**Computed Fermi velocity and density of states near the Fermi level for crystals with the rock-salt structure**

For 8 crystals with the rock-salt structure, the Fermi velocity and density of states near the Fermi level given below were calculated at the AM05 level using Elk. The structures used here are those obtained from an earlier relaxation with r2SCAN. Mean atomic mass is included as a quantity fixed by the formula, independent of the calculations.

```
crystal  mean Fermi velocity (×10⁵ m/s)  DOS within 0.2 eV of the Fermi level (states/eV per atom)  mean atomic mass (u)
PdH                               7.593                                                        0.2                    54
CdO                               2.230                                                        0.2                    64
HfN                              10.985                                                        0.3                    96
TaC                               9.700                                                        0.3                    96
ZrN                              10.195                                                        0.3                    53
HfB                               6.817                                                        0.5                    95
PdTe                              9.299                                                        0.6                   117
LaTe                              5.952                                                        0.7                   133
```

Among the crystals listed, HfN has the highest Fermi velocity (10.985 ×10⁵ m/s) and CdO the lowest (2.230 ×10⁵ m/s). No clear relation between Fermi velocity and mean atomic mass is evident in this table.